Crystals that contain indium: minimum direct gaps

For 7 crystals that contain indium, the minimum direct gaps were calculated with HSE03 in the unnamed plane-wave code. The results are listed in the table below. The crystal structures were relaxed beforehand with PBE+D3(BJ). Unlike the calculated properties, the mean atomic mass requires nothing beyond the formula.

\begin{tabular}{lrrr}
\hline
crystal & structure & mean atomic mass (u) & minimum direct gap (eV) \\
\hline
GaInTe2 & P6\_3mc & 110 & 0.768 \\
InSb3Te2Se3S & Cm & 100 & 0.792 \\
In4TeSeS2 & P3m1 & 91 & 0.737 \\
InCuBr4 & P2/m & 83 & 1.510 \\
InS & C2/m & 73 & 1.962 \\
GaInS2 & P-6m2 & 62 & 1.733 \\
InCuCl4 & P2/m & 53 & 1.854 \\
\hline
\end{tabular}

- The minimum direct gap is largest for InS (1.962 eV) and smallest for In4TeSeS2 (0.737 eV).
- Crystals with a larger minimum direct gap tend to have a lower mean atomic mass.
- Compare GaInTe2 (minimum direct gap 0.768 eV, mean atomic mass 110 u) with In4TeSeS2 (minimum direct gap 0.737 eV, mean atomic mass 91 u). The minimum direct gap is larger for GaInTe2, but the mean atomic mass is higher, contrary to the tendency.
- Among the 3 crystals that contain tellurium, the minimum direct gap averages 0.766 eV, and among the others it averages 1.765 eV.